This table contains density and mean nearest-neighbour distance of 9 crystals of space group P4/nmm, computed at the r2SCAN+D3(BJ)-ATM level with the unnamed plane-wave code.

| crystal | density (g/cm³) | mean nearest-neighbour distance (Å) |
|---|---|---|
| MgSnO2 | 5.01 | 2.04 |
| CaBiS2F | 5.19 | 2.50 |
| ZrSO | 5.64 | 2.37 |
| SnO | 6.44 | 2.22 |
| TiCu | 6.64 | 2.57 |
| NbSiAs | 6.77 | 2.60 |
| BaSrZrHfO6 | 6.84 | 2.25 |
| Cu2Ag3 | 10.13 | 2.66 |
| NbW | 13.77 | 2.77 |

NbW shows the highest density of the table and MgSnO2 the lowest. Crystals with a larger mean nearest-neighbour distance mostly have a higher density as well. One exception is given by CaBiS2F and SnO, with values of mean nearest-neighbour distance of 2.50 Å and 2.22 Å and values of density of 5.19 g/cm³ and 6.44 g/cm³. Here the crystal with the larger mean nearest-neighbour distance, CaBiS2F, has the lower density. A second departure is seen between TiCu and BaSrZrHfO6. The mean nearest-neighbour distance is larger for TiCu (2.57 Å) than for BaSrZrHfO6 (2.25 Å), whereas the density is lower for TiCu (6.64 g/cm³) than for BaSrZrHfO6 (6.84 g/cm³). The mean density is 5.98 g/cm³ for the 4 crystals that contain oxygen and 8.50 g/cm³ for all others.